## Minimum direct gap, effective hole mass and effective electron mass in a set of crystals that contain strontium

This brief collects calculated values of minimum direct gap, effective hole mass and effective electron mass for 8 crystals that contain strontium. All calculations were done with PBEsol in VASP.

```
crystal	minimum direct gap (eV)	hole mass (mₑ)	electron mass (mₑ)
BaSrZn2S2O2 (Amm2)	2.36	0.644	0.412
Ba3SrTaNbS9 (P3m1)	0.45	0.698	0.301
SrAgAs (P4_2/mmc)	0.66	0.506	0.159
SrCa2N2 (P-3m1)	1.76	1.418	0.260
BaSrPdO3 (Imm2)	0.61	2.099	0.442
Sr4Ti3O10 (I4/mmm)	2.14	1.425	0.596
SrSiO3 (cubic perovskite)	3.60	0.860	0.328
SrF2 (fluorite)	6.97	2.114	0.508
```

- In most cases, a crystal whose effective electron mass is larger also has a larger effective hole mass.
- For BaSrZn2S2O2 and SrCa2N2, the relation is reversed. The effective electron mass of BaSrZn2S2O2 is larger (0.412 mₑ against 0.260 mₑ), but its effective hole mass is smaller (0.644 mₑ against 1.418 mₑ).
- At 2.114 mₑ, the effective hole mass of SrF2 is the largest in the set. At the other end is SrAgAs, with 0.506 mₑ.